This memo covers 17 films that contain nickel. For each, work function and density of states near the Fermi level were calculated with PBE, using CP2K 2026.2. Before these calculations, the structures were relaxed with PBEsol.

```
crystal            crystal structure                     film  work function (eV)  DOS within 0.2 eV of the Fermi level (states/eV per atom)
Ni3Pt2Si5(010)                     –   8 Å, Pt at the surface               5.003                                                       0.22
NiPtSiGe(110)                   Pmm2                    9.5 Å               4.791                                                       0.23
Al6Ni5Ru5Si4(110)                  –  10 Å, Si at the surface               5.019                                                       0.33
Ni2PtSi3(001)                      –   8 Å, Pt at the surface               4.723                                                       0.37
SrNi2Ge2(101)                 I4/mmm                    3.8 Å               4.593                                                       0.38
NiCu5(010)                      C2/m                   11.3 Å               4.622                                                       0.41
Ni2SiGe(010)                  Pmn2_1                   10.5 Å               4.380                                                       0.43
Ni2Si(100)                      Pnma                    9.8 Å               4.729                                                       0.49
NiPdGe2(010)                  Pmc2_1                    6.0 Å               4.266                                                       0.54
MgNi2Sn(110)                 Heusler                   10.8 Å               4.255                                                       0.56
InNiAuSn(11-20)                 P3m1                    8.3 Å               4.423                                                       0.57
Al2Ni(11-20)               CdI2 type                    7.0 Å               4.369                                                       0.59
In3Ni5Ge2(10-10)                   –   8 Å, Ge at the surface               4.589                                                       0.71
In2Ni3Au(100)                   I4mm                    7.8 Å               4.455                                                       0.73
MnFeNi3(100)                       –   7 Å, Mn at the surface               4.225                                                       0.86
HfVNiSi2(100)                  I-4m2                    5.6 Å               4.239                                                       0.99
Ni5Ru2W3(110)                      –   9 Å, Ru at the surface               4.667                                                       1.05
```

The work function of Al6Ni5Ru5Si4(110) is the largest in the set (5.019 eV). The work function of MnFeNi3(100) is the smallest (4.225 eV). In most cases, a larger work function goes with a lower density of states near the Fermi level. Compare Ni5Ru2W3(110) and NiPdGe2(010). Work function: 4.667 eV and 4.266 eV. Density of states near the Fermi level: 1.05 states/eV per atom and 0.54 states/eV per atom. So Ni5Ru2W3(110) has the larger work function but the higher density of states near the Fermi level. Grouped by whether they contain platinum: mean work function is 4.839 eV for the 3 that do and 4.488 eV for those that do not. The work function of MgNi2Sn(110) is 4.255 eV, close to the 4.239 eV of HfVNiSi2(100). The density of states near the Fermi level is not close: 0.56 states/eV per atom for MgNi2Sn(110), 0.99 states/eV per atom for HfVNiSi2(100).